Calculations with PBE in VASP 6.6.1 gave the density and mean nearest-neighbour distance of the 13 crystals of space group Pmm2 listed here. The column for mean atomic mass was derived from the chemical formula, not calculated.

```
crystal     mean atomic mass (u)  density (g/cm³)  mean nearest-neighbour distance (Å)
Al4SbP3                    40.33              2.9                               2.4243
CsAlSO                     51.99              3.7                               2.2442
AlBSbN                     43.39              4.9                               1.9016
Si5Ge2PbC4                 45.08              5.0                               2.0807
Ga4AsPN2                   51.60              5.2                               2.1456
Al2In2Sb3N                 82.86              5.2                               2.4220
TiNbCu2                    66.97              7.4                               2.7017
MnFe6Co                    56.12              9.1                               2.4071
Zr4Hf3Sn                  127.38              9.3                               3.1327
Ag6SnSb                   110.96              9.4                               2.9814
ZrHf2TiN4                  69.01             10.1                               2.2257
TiCu2W                     89.70             10.4                               2.6679
TaWSiGe                   116.38             12.0                               2.5859
```

A larger mean nearest-neighbour distance generally went together with a higher mean atomic mass. Against this tendency, the mean atomic mass of Al4SbP3 (40.33 u) was lower than that of ZrHf2TiN4 (69.01 u), even though its mean nearest-neighbour distance was larger (2.4243 Å against 2.2257 Å). At 3.1327 Å, Zr4Hf3Sn showed the largest mean nearest-neighbour distance of the table. AlBSbN showed the smallest mean nearest-neighbour distance, at 1.9016 Å.